Table of mean nearest-neighbour distance and density of states near the Fermi level for films with (100) faces

This table covers mean nearest-neighbour distance and density of states near the Fermi level for 13 films with (100) faces. The numbers come from calculations. They were run in the unnamed plane-wave code with PBEsol.

\begin{tabular}{lrrrr}
\hline
crystal & crystal structure & film & mean nearest-neighbour distance (Å) & DOS within 0.2 eV of the Fermi level (states/eV per atom) \\
\hline
HfVB2(100) & Pmn2\_1 & 9.2 Å & 2.03 & 0.57 \\
In2Bi2SeS3(100) & – & 12 Å, Se at the surface & 2.62 & 0.12 \\
In7Tl2Ru3(100) & – & 10 Å, Tl at the surface & 2.66 & 0.74 \\
CaSb2(100) & Cmcm & 11.4 Å & 3.06 & 0.47 \\
PdSi(100) & Pnma & 11.1 Å & 2.41 & 0.36 \\
YRh2Ge2(100) & I4/mmm & 8.2 Å & 2.52 & 0.55 \\
VO2(100) & Pnma & 9.3 Å & 1.81 & 0.42 \\
CoIrSiGe(100) & P2\_1 & 13.8 Å & 2.33 & 0.66 \\
Ta2Ga3(100) & P4/m & 22.1 Å & 2.65 & 0.48 \\
Al2Cu3Sn(100) & – & 11 Å, Sn at the surface & 2.52 & 0.29 \\
TiNbO4(100) & Cmmm & 16.6 Å & 1.93 & 0.50 \\
VNi3Rh5(100) & – & 8 Å, Ni at the surface & 2.46 & 1.53 \\
Cu2GeSe2S(100) & Imm2 & 11.7 Å & 2.28 & 0.43 \\
\hline
\end{tabular}

Compare the density of states near the Fermi level with the mean nearest-neighbour distance. No clear pattern appears. CaSb2(100) has the largest mean nearest-neighbour distance in the table, at 3.06 Å. VO2(100) has the smallest, at 1.81 Å.